# Volume per atom and formation energy of crystals that contain praseodymium

The table below lists the volume per atom and formation energy of 13 crystals that contain praseodymium, calculated with PBE in VASP 6.6.1. The mean atomic mass column does not come from the calculations but from the chemical formula.

| crystal | structure | volume per atom (Å³) | formation energy (eV/atom) | mean atomic mass (u) |
|---|---|---|---|---|
| PrCrSe3 | Pnma | 22.3 | -1.50 | 85.96 |
| Pr3Ga2Ni2 | Pbcm | 22.0 | -0.48 | 97.08 |
| Pr2In12Fe7Hg4 | Cmmm | 21.9 | 0.13 | 114.12 |
| PrGa8Fe4 | I4/mmm | 15.2 | -0.27 | 70.93 |
| Pr2CdNi2 | P4/mbm | 22.1 | -0.35 | 102.32 |
| PrFe2Se4 | Cccm | 23.9 | -1.03 | 81.21 |
| PrMn4Al8 | I4/mmm | 15.6 | -0.32 | 44.35 |
| PrCr12C6 | R-3m | 10.5 | -0.02 | 44.05 |
| Pr3Ni2Si7 | Amm2 | 18.4 | -0.63 | 61.39 |
| Pr3MnSi2 | Pnma | 25.3 | -0.46 | 88.97 |
| PrFe4As12 | Im-3 | 17.2 | -0.38 | 74.31 |
| PrNi2Bi2 | P4/nmm | 22.2 | -0.34 | 135.25 |
| PrMn10Si2 | P4/nmm | 13.1 | -0.15 | 57.42 |

As a rule, a larger volume per atom goes with a higher mean atomic mass in this table, with some exceptions. This does not hold for PrFe2Se4 and Pr2In12Fe7Hg4. Although PrFe2Se4 has a larger volume per atom, 23.9 Å³ against 21.9 Å³, its mean atomic mass of 81.21 u is lower than the 114.12 u of Pr2In12Fe7Hg4.